**Data set: tantalum-doped crystals and their distance to the site's neighbours, maximum gap near the Fermi level and change in volume per atom**

The table lists 13 tantalum-doped crystals together with their distance to the site's neighbours, maximum gap near the Fermi level and change in volume per atom. All values were calculated with rev-vdW-DF2 in VASP 6.6.1.

| crystal | crystal structure | defect | mean distance to neighbours (Å) | max. gap near the Fermi level (eV) | change in volume (%) |
|---|---|---|---|---|---|
| MoSe2 | P6_3/mmc | Ta-doped, +3.6% biaxial strain in the (0001) plane, cell of 24 atoms | 2.59 | 0.408 | -0.53 |
| WMoSeS3 | P3m1 | Ta-doped, cell of 24 atoms | 2.45 | 0.576 | 0.35 |
| WMoTe2Se2 | P3m1 | Ta-doped, +2.25% biaxial strain in the (0001) plane, cell of 24 atoms | 2.68 | 0.413 | -0.85 |
| WMoO6 | Pm | Ta-doped, cell of 32 atoms | 1.95 | 1.225 | 0.51 |
| WMoTe4 | P-6m2 | Ta-doped, −1.6% biaxial strain in the (0001) plane, cell of 24 atoms | 2.78 | 0.344 | 0.44 |
| WMo3Se8 | Pmm2 | Ta-doped, cell of 24 atoms | 2.57 | 0.711 | 0.35 |
| MoTe2 | P6_3/mmc | Ta-doped, +1% biaxial strain in the (0001) plane, cell of 24 atoms | 2.77 | 0.505 | -1.30 |
| Mo2Te2SeS | P3m1 | Ta-doped, cell of 24 atoms | 2.62 | 0.264 | 0.61 |
| W2Mo2Se7S | P3m1 | Ta-doped, cell of 36 atoms | 2.58 | 0.321 | 0.49 |
| MoO3 | P2_1/m | Ta-doped, cell of 32 atoms | 1.93 | 1.423 | 0.48 |
| WMo3Se7S | P3m1 | Ta-doped, cell of 36 atoms | 2.52 | 0.523 | 0.40 |
| WMoSe2S2 | P3m1 | Ta-doped, cell of 24 atoms | 2.51 | 0.508 | 0.47 |
| WMo3Te4S4 | Pm | Ta-doped, cell of 24 atoms | 2.61 | 0.430 | 0.58 |

- Next we compare the distance to the site's neighbours with the maximum gap near the Fermi level. Crystals with a larger distance to the site's neighbours mostly have a smaller maximum gap near the Fermi level.
- Ta-doped MoTe2 and Ta-doped W2Mo2Se7S run against this tendency. Although Ta-doped MoTe2 has the larger distance to the site's neighbours (2.77 Å, compared with 2.58 Å for Ta-doped W2Mo2Se7S), its maximum gap near the Fermi level of 0.505 eV is larger than the 0.321 eV of Ta-doped W2Mo2Se7S.
- The largest maximum gap near the Fermi level in the table belongs to Ta-doped MoO3, at 1.423 eV. The smallest belongs to Ta-doped Mo2Te2SeS, at 0.264 eV.
- Split the table into two groups. The 5 crystals that contain tellurium have a mean maximum gap near the Fermi level of 0.391 eV. The others have a mean of 0.712 eV.